vdW-DF-cx calculations in SIESTA give the density of states near the Fermi level, mean nearest-neighbour distance and net spin moment per atom shown below for 9 crystals of space group P-6m2.

```
crystal  DOS within 0.2 eV of the Fermi level (states/eV per atom)  mean nearest-neighbour distance (Å)  net moment per atom (μB)
ZnCoO2                                                         0.6                                1.962                       0.8
ZnFeO2                                                         0.8                                1.998                       1.0
MnZnO2                                                         0.1                                2.057                       1.2
VMoS4                                                          0.3                                2.384                       0.1
InCo2Sb                                                        0.9                                2.510                       0.4
ReMoSe4                                                        0.6                                2.547                       0.0
CoW6Mo                                                         1.3                                2.715                       0.1
ReMoTe4                                                        0.6                                2.729                       0.1
ReWTe4                                                         0.6                                2.731                       0.1
```

Values of net spin moment per atom run from 0.0 μB (ReMoSe4) up to 1.2 μB (MnZnO2). A larger mean nearest-neighbour distance mostly goes with a smaller net spin moment per atom. Compared with ReMoSe4, ReWTe4 has a larger mean nearest-neighbour distance (2.731 Å, 2.547 Å) and still a larger net spin moment per atom (0.1 μB, 0.0 μB). Crystals that contain oxygen (3 in all) average 1.0 μB in net spin moment per atom, against 0.1 μB for the remaining ones.